# Table of ionisation energy, surface energy, minimum direct gap and electron affinity for films with (10-10) faces

Calculated ionisation energy, surface energy, minimum direct gap and electron affinity of 10 films with (10-10) faces (PBE, GPAW).

```json
[
  {"crystal": "BN(10-10)", "crystal structure": "wurtzite", "film": "15.5 Å", "ionisation energy (eV)": 6.44, "surface energy (J/m²)": 2.0, "minimum direct gap (eV)": 4.65, "electron affinity (eV)": 2.597},
  {"crystal": "MgTe(10-10)", "crystal structure": "P6_3mc", "film": "12.0 Å", "ionisation energy (eV)": 5.59, "surface energy (J/m²)": 0.4, "minimum direct gap (eV)": 1.92, "electron affinity (eV)": 3.671},
  {"crystal": "CdS(10-10)", "crystal structure": "wurtzite", "film": "7.3 Å", "ionisation energy (eV)": 5.95, "surface energy (J/m²)": 0.3, "minimum direct gap (eV)": 1.60, "electron affinity (eV)": 4.345},
  {"crystal": "AlGa5N6(10-10)", "crystal structure": "P31m", "film": "4.8 Å", "ionisation energy (eV)": 5.55, "surface energy (J/m²)": 2.0, "minimum direct gap (eV)": 1.29, "electron affinity (eV)": 4.259},
  {"crystal": "PbS(10-10)", "crystal structure": "P6_3mc", "film": "7.1 Å", "ionisation energy (eV)": 5.04, "surface energy (J/m²)": 0.2, "minimum direct gap (eV)": 0.91, "electron affinity (eV)": 4.127},
  {"crystal": "Pb3Te2Se(10-10)", "crystal structure": "P-3m1", "film": "7.9 Å", "ionisation energy (eV)": 4.69, "surface energy (J/m²)": 0.3, "minimum direct gap (eV)": 0.69, "electron affinity (eV)": 4.064},
  {"crystal": "CdTe(10-10)", "crystal structure": "P3_221", "film": "9.3 Å", "ionisation energy (eV)": 5.07, "surface energy (J/m²)": 0.3, "minimum direct gap (eV)": 0.66, "electron affinity (eV)": 4.435},
  {"crystal": "GaSb(10-10)", "crystal structure": "wurtzite", "film": "15.2 Å", "ionisation energy (eV)": 4.47, "surface energy (J/m²)": 0.4, "minimum direct gap (eV)": 0.43, "electron affinity (eV)": 4.038},
  {"crystal": "Li3YBi2(10-10)", "crystal structure": "P-3m1", "film": "8.1 Å", "ionisation energy (eV)": 3.56, "surface energy (J/m²)": 0.8, "minimum direct gap (eV)": 0.34, "electron affinity (eV)": 3.296},
  {"crystal": "VGaC2(10-10)", "crystal structure": "P6_3mc", "film": "14.3 Å", "ionisation energy (eV)": 3.91, "surface energy (J/m²)": 1.6, "minimum direct gap (eV)": 0.25, "electron affinity (eV)": 3.659}
]
```

The largest minimum direct gap belongs to BN(10-10), at 4.65 eV. The smallest minimum direct gap belongs to VGaC2(10-10), at 0.25 eV. On the whole, the ionisation energy is higher where the minimum direct gap is larger. Compared with CdS(10-10), MgTe(10-10) has the larger minimum direct gap (1.92 eV against 1.60 eV), yet its ionisation energy of 5.59 eV is lower than the 5.95 eV of CdS(10-10).